## Calculated density of states near the Fermi level, formation energy, mean nearest-neighbour distance and band gap for crystals that contain gallium

Below you will find density of states near the Fermi level, formation energy, mean nearest-neighbour distance and band gap of 8 crystals that contain gallium. The numbers come from r2SCAN+D4 calculations run in the unnamed code.

```
crystal     structure  DOS within 0.2 eV of the Fermi level (states/eV per atom)  formation energy (eV/atom)  mean nearest-neighbour distance (Å)  band gap (eV)
GaCuO2           P3m1                                                        0.4                     -1.1880                                 1.89           0.00
Th2Ga          I4/mcm                                                        0.9                     -0.4212                                 3.09           0.00
Ga2Ag2Se3S       P3m1                                                        0.2                     -0.1206                                 2.51           0.00
Al2GaBiAs2       P3m1                                                        0.0                     -0.2756                                 2.49           0.00
GaIn2Sb3         P3m1                                                        0.0                     -0.1974                                 2.74           0.00
Ga2PN            P3m1                                                        0.1                     -0.3196                                 2.06           0.00
GaBSbN          P-6m2                                                        0.1                      0.5845                                 2.01           0.00
Ga2Au2Se3S       P3m1                                                        0.3                     -0.1707                                 2.48           0.00
```

The largest mean nearest-neighbour distance in the table belongs to Th2Ga, at 3.09 Å, and the smallest to GaCuO2, at 1.89 Å. We could not find any clear link between mean nearest-neighbour distance and density of states near the Fermi level in these results. These results say nothing about whether each crystal can be made. A few of them exist only on paper.